### Calculated maximum atomic spin moment and band gap of crystals that contain oxygen

I run r2SCAN+rVV10 calculations in VASP for 7 crystals that contain oxygen, and the table shows the resulting maximum atomic spin moment and band gap. The crystal structures were relaxed beforehand, with r2SCAN. The mean atomic mass is listed for reference. It was not computed. It is fixed by the formula.

```
crystal     structure  max. spin moment of an atom (μB)  mean atomic mass (u)  band gap (eV)
MnH4Br2O2        C2/m                              4.54                    28          2.932
MnO2           P4_2nm                              2.69                    29          0.987
Ti2NbVO8           Cm                              1.73                    31          0.510
Sr2NiSeO6        I4/m                              1.68                    41          1.060
Sr2ZrRuO6      P4/mmm                              1.56                    46          0.000
In2NiO4        I4/mmm                              1.45                    50          0.000
CdCuSiGeO6         R3                              0.64                    37          0.000
```

The band gap and the maximum atomic spin moment tend to rise together in this table. A crystal with a larger band gap will most often have a larger maximum atomic spin moment. A few may break the pattern. Here is a case that breaks the rule. Sr2NiSeO6 has a band gap of 1.060 eV, MnO2 one of 0.987 eV. So the band gap is larger for Sr2NiSeO6. Its maximum atomic spin moment is 1.68 μB, though, and that is smaller than 2.69 μB for MnO2.